**Crystals that contain copper: net spin moments per atom**

Using Quantum ESPRESSO and the PBEsol method, we computed the net spin moments per atom for 16 crystals that contain copper, and the table gathers them in one place. One column is different in kind: the mean atomic mass is simply worked out from the formula of each crystal.

| crystal | structure | mean atomic mass (u) | net moment per atom (μB) |
|---|---|---|---|
| Cu2OF2 | I4_1/amd | 36.2 | 0.338 |
| Cu3O4 | Fd-3m | 36.4 | 0.298 |
| AlInCu3O6 | R3m | 38.9 | 0.231 |
| MgCdCu2O4 | Pm | 41.0 | 0.160 |
| Ga4CdCuO8 | F-43m | 41.6 | 0.071 |
| Zn2CdCuO4 | Pm | 46.3 | 0.115 |
| CuPb2H4Cl2O4 | P4mm | 47.5 | 0.077 |
| ZrCuWO6 | P4_2nm | 48.3 | 0.111 |
| CoCuPd2O4 | P2/m | 49.9 | 0.130 |
| HfCdCuSnO6 | R3 | 56.9 | 0.100 |
| Ni3Cu | I4/mmm | 59.9 | 0.397 |
| NiCu | Pmmn | 61.1 | 0.132 |
| Ba2CoCu2S2O2 | I4/mmm | 61.9 | 0.216 |
| MnAlCuSn | P4mm | 66.0 | 0.000 |
| CoNiCu3Pt | P4mm | 83.9 | 0.367 |
| Co2Cu2PtIr | P3m1 | 105.4 | 0.654 |

Knowing the mean atomic mass of a crystal here tells us little about its net spin moment per atom. Of all the crystals in the table, Co2Cu2PtIr has the largest net spin moment per atom, at 0.654 μB, and MnAlCuSn has the smallest, at 0.000 μB.